**Crystals that contain indium: effective electron mass and minimum direct gap**

The rows hold 8 crystals that contain indium. Their effective electron mass and minimum direct gap are calculated values, obtained with r2SCAN+rVV10 in VASP. The structures were relaxed beforehand with r2SCAN. The mean atomic masses need no calculation. The formulas fix them.

\begin{tabular}{lrrrr}
\hline
crystal & structure & electron mass (mₑ) & minimum direct gap (eV) & mean atomic mass (u) \\
\hline
MgInBr3 & Pnma & 0.54 & 2.6 & 75.8 \\
In2O3 & P3\_121 & 0.14 & 0.9 & 55.5 \\
In2O3 & R-3c & 0.18 & 1.8 & 55.5 \\
YScIn2N4 & I-4m2 & 0.21 & 1.7 & 52.4 \\
NaInS2 & I-42d & 0.29 & 2.5 & 50.5 \\
Al3In5N8 & P3m1 & 0.13 & 0.9 & 47.9 \\
NaInO2 & I-42d & 0.32 & 1.9 & 42.5 \\
AlInO3 & P6\_3/mmc & 0.29 & 3.3 & 38.0 \\
\hline
\end{tabular}

Sort the rows by effective electron mass, and the minimum direct gap mostly rises along with it. Exceptions exist. Take NaInO2: its effective electron mass, 0.32 mₑ, is larger than that of AlInO3, 0.29 mₑ. Yet its minimum direct gap, 1.9 eV, is smaller than that of AlInO3, 3.3 eV.